## Results for point defects in crystals that contain hafnium: maximum gap near the Fermi level and distance to the site's neighbours

For 10 point defects in crystals that contain hafnium, the maximum gap near the Fermi level and distance to the site's neighbours were calculated with PBE+D3(BJ), using the unnamed plane-wave code, and are collected in the table.

| crystal | crystal structure | defect | max. gap near the Fermi level (eV) | mean distance to neighbours (Å) |
|---|---|---|---|---|
| HfSeS | Cm | 5.56% Sb | 0.212 | 2.87 |
| HfSe2 | CdI2 type | 5.56% P | 0.255 | 2.53 |
| ZrHfSe2S2 | P3m1 | 25% In, +2.4% biaxial strain in the (0001) plane | 0.336 | 2.71 |
| Hf2Sn2Se3S5 | Cm | P-doped, cell of 24 atoms | 0.339 | 2.56 |
| HfS2 | CdI2 type | 25% Cl | 0.361 | 2.62 |
| ZrHfS4 | P2/m | As-doped, +2% biaxial strain in the (100) plane, cell of 24 atoms | 0.433 | 2.69 |
| HfSnS4 | P-3m1 | 11.1% Sb | 0.569 | 2.60 |
| ZrHfBr8 | P2 | Te-doped, cell of 40 atoms | 1.239 | 2.73 |
| HfTiCl8 | P2 | I-doped, cell of 30 atoms | 1.731 | 2.85 |
| HfNCl | R-3m | 12.5% O, +1.6% biaxial strain in the (0001) plane | 2.321 | 2.39 |

The distance to the site's neighbours ranges from 2.39 Å for HfNCl with 12.5% O to 2.87 Å for HfSeS with 5.56% Sb. Across the table, the maximum gap near the Fermi level shows no clear dependence on the distance to the site's neighbours.